# Gap between filled and empty levels and change in volume per atom computed for carbon-doped crystals

The table below lists the gap between filled and empty levels and change in volume per atom of 13 carbon-doped crystals, calculated with r2SCAN+rVV10 in the unnamed plane-wave code.

| crystal | crystal structure | defect | gap between filled and empty levels (eV) | change in volume (%) |
|---|---|---|---|---|
| Cu2ZnSnSe4 | I-42m | C-doped, cell of 32 atoms | 0.00 | -3.391 |
| GaSb | zinc blende | C-doped, cell of 32 atoms | 0.00 | -2.569 |
| BP | R3m | C-doped, cell of 50 atoms | 0.00 | -2.187 |
| GeSe | Pnma | C-doped, cell of 32 atoms | 0.90 | -0.907 |
| BaLiP | P-62m | C-doped, cell of 27 atoms | 0.57 | -0.896 |
| AlGa5P3N3 | P3m1 | C-doped, cell of 36 atoms | 0.00 | -0.201 |
| BN | P-6m2 | C-doped, cell of 48 atoms | 1.04 | 0.548 |
| ScAlIn3N5 | R3m | C-doped, cell of 30 atoms | 0.36 | 0.847 |
| Si3N4 | P6_3/m | C-doped, cell of 42 atoms | 1.66 | 0.968 |
| Sc2InN3 | P-3m1 | C-doped, cell of 24 atoms | 0.00 | 1.028 |
| SiO2 | P4_2/mnm | C-doped, cell of 48 atoms | 3.43 | 1.261 |
| ZrSiO4 | I4_1/amd | C-doped, cell of 36 atoms | 1.80 | 1.309 |
| Si2Ge3SnN8 | Pm | C-doped, cell of 28 atoms | 1.05 | 1.331 |

The gap between filled and empty levels and the change in volume per atom tend to rise together: where the gap between filled and empty levels is larger, the change in volume per atom is usually larger too. An exception: C-doped GeSe has a larger gap between filled and empty levels than C-doped Sc2InN3 (0.90 eV and 0.00 eV), but the change in volume per atom of C-doped GeSe, -0.907 %, is smaller than that of C-doped Sc2InN3, 1.028 %. The largest change in volume per atom in the table belongs to C-doped Si2Ge3SnN8, with 1.331 %. The smallest belongs to C-doped Cu2ZnSnSe4, with -3.391 %.